**Band gaps of crystals of space group I4/mmm**

Using r2SCAN+D3(BJ) in GPAW 26.7.0, we calculated the band gaps of 8 crystals of space group I4/mmm, and the results are listed below. For the record, PBEsol was used to relax the crystal structures before these values were calculated. The column for mean atomic mass is taken from the formula of each crystal, not from the calculations.

| crystal | mean atomic mass (u) | band gap (eV) |
|---|---|---|
| SrGa4 | 73.30 | 0.0 |
| LaC2 | 54.31 | 0.0 |
| SrAl4 | 39.11 | 0.0 |
| SrIn4 | 109.38 | 0.0 |
| Ag5Br4F | 87.80 | 0.5 |
| Sr2SnO4 | 51.14 | 3.6 |
| Li5Br4F | 37.33 | 4.5 |
| Na3BrCl2 | 36.63 | 5.5 |

On the whole, band gap and mean atomic mass pull in opposite directions here: where the band gap is larger, the mean atomic mass is usually lower. Exceptions exist. For Ag5Br4F, the band gap is 0.5 eV and the mean atomic mass 87.80 u, for SrAl4 they are 0.0 eV and 39.11 u, so the band gap of Ag5Br4F is larger while its mean atomic mass is higher.